# Table: density of states near the Fermi level, outward shift of the neighbours, defect formation energy and maximum shift of a host atom of point defects in crystals that contain nitrogen

We ran PBE calculations in VASP 6.6.1 for 14 point defects in crystals that contain nitrogen. The table gives the resulting density of states near the Fermi level, outward shift of the neighbours, defect formation energy and maximum shift of a host atom for each of them.

```
crystal   crystal structure                                                                  defect  DOS within 0.4 eV of the Fermi level (states/eV per atom)  mean outward shift of neighbours (Å)  defect formation energy (eV)  max. shift of a host atom (Å)
CaRuN2                  R3m                               N vacancy (4-fold site), cell of 27 atoms                                                       0.59                                 0.204                           0.6                          0.204
TaNbN2                 Imm2                                            Ta vacancy, cell of 31 atoms                                                       0.23                                 0.119                           3.4                          0.144
TiMo3N4               P-6m2  Ti vacancy, +1.5% biaxial strain in the (0001) plane, cell of 31 atoms                                                       0.43                                 0.087                           3.0                          0.194
NaCrN2                I-42d                                            Na vacancy, cell of 31 atoms                                                       0.43                                 0.065                           1.4                          0.342
Ti4C3N                 R-3m                                             N vacancy, cell of 31 atoms                                                       0.24                                 0.060                           2.7                          0.063
HfTi2CN2             I4/mmm                                     Hf-on-Ti antisite, cell of 30 atoms                                                       0.35                                 0.028                          -0.3                          0.067
Ti2N               P4_2/mnm                                             N vacancy, cell of 23 atoms                                                       0.64                                 0.028                           4.3                          0.062
Ti3NbCN3                R3m                                       N-on-C antisite, cell of 32 atoms                                                       0.40                                 0.025                          -1.3                          0.046
HfTi2N3              I4/mmm                                     Hf-on-Ti antisite, cell of 30 atoms                                                       0.39                                 0.024                           0.0                          0.043
Hf2TiCN2               Imm2                                       N-on-C antisite, cell of 30 atoms                                                       0.32                                 0.020                          -1.4                          0.041
TiWN                   P31m                                      W-on-Ti antisite, cell of 27 atoms                                                       0.49                                 0.016                           2.3                          0.033
Zr4C3N                 R-3m                         N-on-C antisite (site 1 of 2), cell of 32 atoms                                                       0.20                                 0.008                          -1.7                          0.032
FeNiN                P4/mmm                                            Ni vacancy, cell of 23 atoms                                                       0.92                                 0.004                           0.9                          0.083
ZrTiN2                 R-3m                                     Ti-on-Zr antisite, cell of 28 atoms                                                       0.43                                -0.049                           0.1                          0.051
```

The outward shift of the neighbours is largest for the N vacancy in CaRuN2 (0.204 Å) and smallest for the Ti-on-Zr antisite in ZrTiN2 (-0.049 Å). Crystals with a larger maximum shift of a host atom mostly have a larger outward shift of the neighbours as well. This does not hold for the Ni vacancy in FeNiN and the N-on-C antisite in Ti3NbCN3. The maximum shift of a host atom of the Ni vacancy in FeNiN is larger (0.083 Å against 0.046 Å), but its outward shift of the neighbours of 0.004 Å is smaller than the 0.025 Å of the N-on-C antisite in Ti3NbCN3. The mean outward shift of the neighbours is 0.027 Å for the 9 crystals that contain titanium and 0.080 Å for all others. The defects are neutral, and their energies are given for atoms exchanged with the pure elements.